# Crystals of space group C2 and their band gaps

We report the band gaps of 7 crystals of space group C2. The values were obtained from WC calculations in SIESTA 5.4.2. Structural relaxation was carried out earlier with a separate method, r2SCAN. The column for mean atomic mass is derived from the formula, not from the calculations.

```
crystal     mean atomic mass (u)  band gap (eV)
LuYTa2O8                    62.8            4.0
GeSnO4                      42.6            2.7
Zn4SiSn3P8                  55.8            1.1
CuAg5As2S8                  63.1            0.4
TiTaSi2Ge2                  71.7            0.0
Cu4SiSn3P8                  55.4            0.0
ZrTiNb4N6                   49.6            0.0
```

A similar mean atomic mass does not guarantee a similar band gap. LuYTa2O8 and CuAg5As2S8 have a mean atomic mass of 62.8 u and 63.1 u but a band gap of 4.0 eV and 0.4 eV. No consistent trend connects the mean atomic mass with the band gap in this table. The 3 crystals that contain silicon have a mean band gap of 0.4 eV, compared with 1.8 eV for the others. Not all crystals considered here are necessarily possible to make. Some exist only on paper, and calculations of this kind do not decide the question.